# Substitution energy, distance to the site's neighbours, change in volume per atom and gap between filled and empty levels of point defects in crystals that contain chlorine from calculation

Here I collect 9 point defects in crystals that contain chlorine and give their substitution energy, distance to the site's neighbours, change in volume per atom and gap between filled and empty levels, each calculated with PBE+D3(BJ) using the unnamed plane-wave code.

<table>
<tr><th>crystal</th><th>crystal structure</th><th>defect</th><th>substitution energy (eV)</th><th>mean distance to neighbours (Å)</th><th>change in volume (%)</th><th>gap between filled and empty levels (eV)</th></tr>
<tr><td>Zr2TiSnN4Cl4</td><td>Fmm2</td><td>Sb-doped, cell of 36 atoms</td><td>5.658</td><td>2.12</td><td>0.626</td><td>0.00</td></tr>
<tr><td>MgZnCl4</td><td>C2/m</td><td>In-doped, +1.6% biaxial strain in the (100) plane, cell of 36 atoms</td><td>3.556</td><td>2.73</td><td>0.808</td><td>0.25</td></tr>
<tr><td>Cd2BrCl3</td><td>P3m1</td><td>S-doped, cell of 24 atoms</td><td>2.390</td><td>2.60</td><td>−1.100</td><td>0.00</td></tr>
<tr><td>CdCl2</td><td>P-4m2</td><td>Cu-doped, cell of 24 atoms</td><td>2.238</td><td>2.26</td><td>−2.218</td><td>0.31</td></tr>
<tr><td>Ti2BrN2Cl</td><td>Pmm2</td><td>S-doped, cell of 24 atoms</td><td>2.138</td><td>2.41</td><td>−0.924</td><td>0.00</td></tr>
<tr><td>ZrPCl</td><td>P3m1</td><td>Se-doped, +2.4% biaxial strain in the (0001) plane, cell of 27 atoms</td><td>1.619</td><td>2.73</td><td>−1.351</td><td>0.00</td></tr>
<tr><td>SbI3Cl8</td><td>P-1</td><td>O-doped, cell of 36 atoms</td><td>0.965</td><td>1.85</td><td>−1.469</td><td>0.35</td></tr>
<tr><td>HfTiCl8</td><td>P2</td><td>I-doped, cell of 30 atoms</td><td>0.937</td><td>2.85</td><td>2.910</td><td>1.73</td></tr>
<tr><td>CaCl2</td><td>R-3m</td><td>Br-doped, cell of 48 atoms</td><td>0.416</td><td>2.89</td><td>0.598</td><td>5.09</td></tr>
</table>

A higher substitution energy usually goes with a smaller gap between filled and empty levels here. The tendency does not hold for In-doped MgZnCl4 and S-doped Ti2BrN2Cl. The substitution energy of In-doped MgZnCl4 is 3.556 eV and that of S-doped Ti2BrN2Cl is 2.138 eV, but the gap between filled and empty levels of In-doped MgZnCl4, 0.25 eV, is larger than the 0.00 eV of S-doped Ti2BrN2Cl. The tendency is likewise broken by Cu-doped CdCl2 and Se-doped ZrPCl: the substitution energy is higher for Cu-doped CdCl2 (2.238 eV) than for Se-doped ZrPCl (1.619 eV), but the gap between filled and empty levels is larger for Cu-doped CdCl2 (0.31 eV) than for Se-doped ZrPCl (0.00 eV).

Each defect is neutral, and its energy is taken relative to the pure elements with which atoms are exchanged.